Comparison of densities of states near the Fermi level across crystals that contain indium

Calculations with r2SCAN in GPAW gave the densities of states near the Fermi level of the 16 crystals that contain indium shown below. The mean atomic mass is not a computed result. It follows from the chemical formula.

| crystal | DOS within 0.2 eV of the Fermi level (states/eV per atom) | mean atomic mass (u) |
|---|---|---|
| InB4Sb5 (Cm) | 0.057 | 77 |
| AlIn2PN2 (I-4m2) | 0.064 | 53 |
| In4SbAs2N (Pmm2) | 0.095 | 93 |
| In3As2N (P3m1) | 0.106 | 85 |
| Li5In4 (P-3m1) | 0.157 | 55 |
| In2PTe (Imma) | 0.222 | 97 |
| Li2InPb (Heusler) | 0.295 | 84 |
| InP (NiAs type) | 0.307 | 73 |
| TaInS2 (P6_3/mmc) | 0.363 | 90 |
| Al2GaInTe3Se (Immm) | 0.378 | 88 |
| InCuAu (half-Heusler) | 0.385 | 125 |
| Zn3InAs2P (P-6m2) | 0.385 | 70 |
| ScInAu2 (Heusler) | 0.431 | 138 |
| Na3Zr3In2C2 (P-4m2) | 0.519 | 60 |
| Zr2InB (P6_3/mmc) | 0.567 | 77 |
| Sc3InB (Pm-3m) | 0.871 | 52 |

- The density of states near the Fermi level ranges from 0.057 states/eV per atom for InB4Sb5 to 0.871 states/eV per atom for Sc3InB.
- The data give no clear trend of density of states near the Fermi level with mean atomic mass.
- Averaged over the 3 crystals that contain nitrogen, the density of states near the Fermi level is 0.088 states/eV per atom. The remaining crystals average 0.380 states/eV per atom.
- The mean atomic mass hardly separates AlIn2PN2 (53 u) from Sc3InB (52 u). Their densities of states near the Fermi level, 0.064 states/eV per atom and 0.871 states/eV per atom, differ distinctly.

Whether each of these crystals can be synthesised is not established by such calculations. Some of them exist only on paper.